# Films that contain germanium: calculated electron affinity, ionisation energy and minimum direct gap

This table reports calculated electron affinity, ionisation energy and minimum direct gap for 7 films that contain germanium. The calculations used BLYP in VASP 6.6.1. Before these calculations, all structures were relaxed with PBE.

```
crystal        crystal structure             film  electron affinity (eV)  ionisation energy (eV)  minimum direct gap (eV)
Si2Ge(001)                  C2/c  9.7 Å, H-capped                     3.4                    4.41                    0.991
Ge3N4(0001)               P6_3/m            6.2 Å                     5.1                    6.05                    0.997
SiGe5(11-20)                P3m1  8.1 Å, H-capped                     3.3                    4.36                    1.327
In2Ge2O7(110)               C2/m           15.9 Å                     5.8                    7.26                    1.627
SiGe(010)                     Cm  6.0 Å, H-capped                     3.0                    4.59                    1.570
GeSnTeS(010)                  Cm            4.2 Å                     3.5                    4.62                    1.350
HfGeO4(100)                 Cmmm           13.2 Å                     6.6                    7.72                    1.097
```

- The ionisation energy of HfGeO4(100), 7.72 eV, is the highest ionisation energy in the set. At the other end lies SiGe5(11-20), with 4.36 eV.
- For the majority of entries, a higher ionisation energy is accompanied by a larger electron affinity.
- Comparing SiGe(010) with Si2Ge(001) gives a counterexample. The ionisation energy of SiGe(010) (4.59 eV) exceeds that of Si2Ge(001) (4.41 eV), while the electron affinity of SiGe(010) (3.0 eV) is smaller than that of Si2Ge(001) (3.4 eV).
- A mean ionisation energy of 4.45 eV is found for the 3 crystals that contain silicon, against 6.41 eV for the rest.